We report calculated formation energy, mean nearest-neighbour distance and density for 17 crystals that contain niobium. Calculations used r2SCAN in VASP 6.6.1. Mean atomic masses are derived from the formulae and do not result from the calculations.

```
crystal              mean atomic mass (u)  formation energy (eV/atom)  mean nearest-neighbour distance (Å)  density (g/cm³)
ZrNbIr2 (Amm2)                      142.1                     -0.7720                               2.6883             13.6
TaNbN (P31m)                         96.0                     -1.0654                               2.1525             11.9
Nb5Se3S (Cm)                         81.5                     -0.8566                               2.5890              7.3
NbGe2 (I4/mmm)                       79.4                     -0.2489                               2.7683              8.1
NbCo (CsCl type)                     75.9                     -0.1213                               2.6667              8.6
Nb3Ni4 (I4/mmm)                      73.4                     -0.1821                               2.5820              8.8
TaNb3P2N2 (Pm)                       68.7                     -1.0593                               2.1997              8.4
Ti2NbVGe8 (C222)                     68.4                     -0.3024                               2.5997              7.3
Nb2WCN2 (Pm)                         68.3                     -0.7869                               2.0834             10.0
TiNbSiGe (Pmm2)                      60.4                     -0.4165                               2.6030              6.3
HfNb2Si6 (C222)                      59.2                     -0.5136                               2.5917              6.6
HfTi2Nb2C2N3 (Imm2)                  52.6                     -1.3666                               2.1817              8.2
NbVCN (R3m)                          42.5                     -0.8371                               2.1193              7.0
SrCaNb2O6 (Imm2)                     41.0                     -3.1088                               2.1171              5.3
NbMoB4 (P6/mmm)                      38.7                     -0.5077                               1.9929              7.2
Ti3Nb2V2N7 (R3m)                     37.8                     -1.5079                               2.1078              6.5
NbVO4 (Cmmm)                         34.6                     -2.8248                               1.9869              5.2
```

Crystals with a higher mean atomic mass tend to have a larger mean nearest-neighbour distance. For TaNbN and TiNbSiGe the trend does not hold: TaNbN has the higher mean atomic mass (96.0 u, 60.4 u for TiNbSiGe), and its mean nearest-neighbour distance of 2.1525 Å is smaller than the 2.6030 Å of TiNbSiGe. The largest mean nearest-neighbour distance is found for NbGe2, the smallest mean nearest-neighbour distance for NbVO4.